This table holds calculated values of change in volume per atom, distance to the site's neighbours and density of states near the Fermi level for 18 point defects in crystals that contain titanium. The calculations used PBEsol and were run in the unnamed code.

| crystal | crystal structure | defect | change in volume (%) | mean distance to neighbours (Å) | DOS within 0.4 eV of the Fermi level (states/eV per atom) |
|---|---|---|---|---|---|
| Ti5Sn3 | P6_3/mcm | Pb-doped, cell of 32 atoms | 0.43 | 2.930 | 0.93 |
| Ti2Sn | P6_3/mmc | 25% Sb | -0.21 | 2.898 | 0.99 |
| Ti2SbP | P6_3/mmc | 12.5% Cd | 0.05 | 2.887 | 0.55 |
| Ti2CuSb3 | P-4m2 | Sn-doped, cell of 24 atoms | 0.20 | 2.878 | 0.75 |
| TiAl2 | Cmmm | Ta-doped, cell of 36 atoms | 0.10 | 2.823 | 0.47 |
| TiVRuC | P-3m1 | 25% Ir | 0.25 | 2.790 | 0.69 |
| TiPt3 | P6_3/mmc | 2.78% Au | 0.29 | 2.784 | 0.57 |
| Ti8Si7Ge | Pmmm | As-doped, cell of 32 atoms | 1.24 | 2.767 | 0.59 |
| Ti4NbRu5 | P4/m | Hf-doped, cell of 30 atoms | 1.14 | 2.698 | 0.44 |
| Ti5Se4 | I4/m | Br-doped, cell of 27 atoms | -0.05 | 2.642 | 0.71 |
| HfTi7Si8 | Pm | 12.5% Al | 1.64 | 2.630 | 0.42 |
| ZrTi3N4 | C2/m | 8.33% Pb | 4.46 | 2.358 | 0.38 |
| Hf2Ti4C3N3 | Cm | Si-doped, cell of 24 atoms | 4.50 | 2.332 | 0.32 |
| HfTiCN | R-3m | 25% B | 1.40 | 2.285 | 0.36 |
| TiN | rock salt | 6.25% Pd | 1.43 | 2.212 | 0.47 |
| TiNb2N3 | Cmcm | 12.5% Hf | 0.81 | 2.204 | 0.38 |
| Hf2Ti5N7 | C2/m | 7.14% C | 0.44 | 2.128 | 0.37 |
| TiWO4 | Cm | 16.7% Nb | 1.49 | 2.035 | 0.25 |

Ti2Sn with 25% Sb reaches the highest density of states near the Fermi level in the table (0.99 states/eV per atom), while TiWO4 with 16.7% Nb has the lowest (0.25 states/eV per atom). In most pairs of crystals, the one with the higher density of states near the Fermi level also has the larger distance to the site's neighbours. An exception appears between Br-doped Ti5Se4 (density of states near the Fermi level 0.71 states/eV per atom, distance to the site's neighbours 2.642 Å) and Ta-doped TiAl2 (density of states near the Fermi level 0.47 states/eV per atom, distance to the site's neighbours 2.823 Å). The density of states near the Fermi level is higher for Br-doped Ti5Se4, but its distance to the site's neighbours is smaller. The mean density of states near the Fermi level is 0.38 states/eV per atom for the 6 crystals that contain nitrogen and 0.61 states/eV per atom for the remaining ones.